This table collects calculated values of substitution energy, change in volume per atom and distance to the site's neighbours for 14 boron-doped crystals that contain germanium. The calculations used PBE as implemented in GPAW.

| crystal | crystal structure | defect | substitution energy (eV) | change in volume (%) | mean distance to neighbours (Å) |
|---|---|---|---|---|---|
| Ge | diamond | B-doped, cell of 54 atoms | 1.056 | -2.362 | 2.1807 |
| SiGe5 | P3m1 | B-doped, cell of 24 atoms | 1.028 | -3.584 | 2.1788 |
| SiGe3 | R-3m | B-doped, cell of 32 atoms | 0.970 | -2.656 | 2.1674 |
| Si5Ge6Sn | P3m1 | B-doped, cell of 36 atoms | 0.697 | -2.613 | 2.1643 |
| BeGeAs2 | R3m | B-doped, cell of 28 atoms | 1.230 | -0.871 | 2.1610 |
| Si5Ge7 | P3m1 | B-doped, cell of 36 atoms | 0.851 | -2.399 | 2.1563 |
| SiGe | P-6m2 | B-doped, cell of 32 atoms | 0.800 | -2.917 | 2.1308 |
| Si8Ge3Sn | P3m1 | B-doped, cell of 36 atoms | 0.701 | -2.659 | 2.1115 |
| Si2Ge | Cm | B-doped, cell of 24 atoms | 0.683 | -3.886 | 2.1060 |
| Si2GeC | P3m1 | B-doped, cell of 36 atoms | -1.507 | 0.647 | 2.0830 |
| Si5Ge3C2 | R3m | B-doped, cell of 30 atoms | 1.150 | -0.038 | 2.0640 |
| Si4Ge3C | P-43m | B-doped, cell of 32 atoms | 0.835 | -2.597 | 1.7440 |
| Si5GeSnC5 | R3 | B-doped, cell of 24 atoms | 1.342 | -3.098 | 1.6952 |
| GeO2 | P4_12_12 | B-doped, cell of 24 atoms | 0.355 | -5.051 | 1.4723 |

The substitution energy does not follow the change in volume per atom in any evident way. For the 4 crystals that contain carbon, the mean change in volume per atom is -1.271 %. It is -2.900 % for all other crystals.